Mean nearest-neighbour distance and density of crystals that contain arsenic

Using VASP with HSE12, we obtained the mean nearest-neighbour distance and density of 9 crystals that contain arsenic, listed below. The mean atomic mass is set by the formula, not by the calculations.

| crystal | mean nearest-neighbour distance (Å) | mean atomic mass (u) | density (g/cm³) |
|---|---|---|---|
| MgSiAs2 (I-42d) | 2.41 | 50.56 | 3.63 |
| MgGeAsP (I2_12_12_1) | 2.41 | 50.71 | 3.65 |
| Mg2SiSnAs4 (I-4) | 2.45 | 61.89 | 4.08 |
| Mg2Ge2SbAs2P (C2) | 2.44 | 62.06 | 4.09 |
| MgSnAs2 (I-42d) | 2.61 | 73.21 | 4.45 |
| AlCdAsSe (R3m) | 2.48 | 73.32 | 4.82 |
| MgGeSbAs (I2_12_12_1) | 2.54 | 73.40 | 4.43 |
| Al2GaCd3As3Se3 (Cm) | 2.49 | 76.88 | 5.04 |
| GaCdAsSe (R3m) | 2.50 | 84.01 | 5.49 |

The density is highest for GaCdAsSe (5.49 g/cm³) and lowest for MgSiAs2 (3.63 g/cm³). The mean atomic mass and the density broadly rise together: where the mean atomic mass is higher, the density is mostly higher. An exception appears for MgGeSbAs and MgSnAs2, where MgGeSbAs has the higher mean atomic mass (73.40 u against 73.21 u) but a lower density (4.43 g/cm³ against 4.45 g/cm³). We obtain the density as mean atomic mass over volume per atom, in u/Å³, and convert to g/cm³ with a factor of 1.6605. The 3 crystals that contain selenium have a mean density of 5.12 g/cm³, compared with 4.05 g/cm³ for the rest.